Below are 10 crystals that contain barium with their Debye temperature, basal-plane thermal expansion coefficient at 300 K and elastic constant C11, all computed with PBEsol using VASP.

```
crystal  structure  elastic Debye temperature (K)  basal-plane thermal expansion coefficient at 300 K (×10⁻⁶/K)  C11 (GPa)
BaZrO3      I4/mcm                         479.16                                                          14.8        264
BaO2        I4/mmm                         344.71                                                          36.7        139
BaAlGeH       P3m1                         346.41                                                           8.6        130
BaAuAs    P6_3/mmc                         219.78                                                          12.7        129
BaPdAs       P-6m2                         221.18                                                           8.0        121
BaGaSnH       P3m1                         271.38                                                          11.1        110
BaAgSb    P6_3/mmc                         217.59                                                          13.1        104
BaLiAs       P-6m2                         255.52                                                          16.8         78
BaICl       P4/nmm                         169.27                                                          33.3         44
Ba2Hg       I4/mmm                         124.31                                                          19.3         37
```

The elastic constant C11 ranges from 37 GPa for Ba2Hg to 264 GPa for BaZrO3. A higher Debye temperature generally goes with a higher elastic constant C11 here, though not in every case. An exception: BaGaSnH has a higher Debye temperature than BaAuAs (271.38 K against 219.78 K), yet its elastic constant C11 is lower (110 GPa against 129 GPa).